Calculated formation energy, maximum zone-centre phonon frequency without LO shift and elastic constant C11 of crystals of space group P3m1

This table holds calculated values for 11 crystals of space group P3m1. It gives their formation energy, maximum zone-centre phonon frequency without LO shift and elastic constant C11. PET-OMat-S in UPET 0.3.1 was used.

| crystal | formation energy (eV/atom) | max. phonon at Γ, no LO shift (cm⁻¹) | C11 (GPa) |
|---|---|---|---|
| Al2Ga3In3P8 | −0.37 | 437.9 | 122.6 |
| Si5Sn3 | 0.20 | 433.5 | 91.5 |
| Sr2SbCl | −1.60 | 168.5 | 38.1 |
| ZnHg2Te2S | −0.21 | 238.5 | 49.5 |
| HfSiGe2 | 0.31 | 322.7 | 72.8 |
| Zn2Cd4Se3S3 | −0.65 | 299.0 | 74.1 |
| CoCuPdSn | 0.16 | 269.0 | 113.7 |
| CaGeP2 | −0.24 | 406.3 | 43.2 |
| In4Sb3P | −0.10 | 275.0 | 66.5 |
| NbWC | −0.30 | 642.8 | 435.2 |
| AlGa2As3 | −0.38 | 352.2 | 121.2 |

The elastic constant C11 ranges from 38.1 GPa for Sr2SbCl to 435.2 GPa for NbWC. Crystals with a higher elastic constant C11 mostly have a higher maximum zone-centre phonon frequency without LO shift. Compare CoCuPdSn and CaGeP2. CoCuPdSn has a higher elastic constant C11, 113.7 GPa against 43.2 GPa. Yet its maximum zone-centre phonon frequency without LO shift is lower, 269.0 cm⁻¹ against 406.3 cm⁻¹.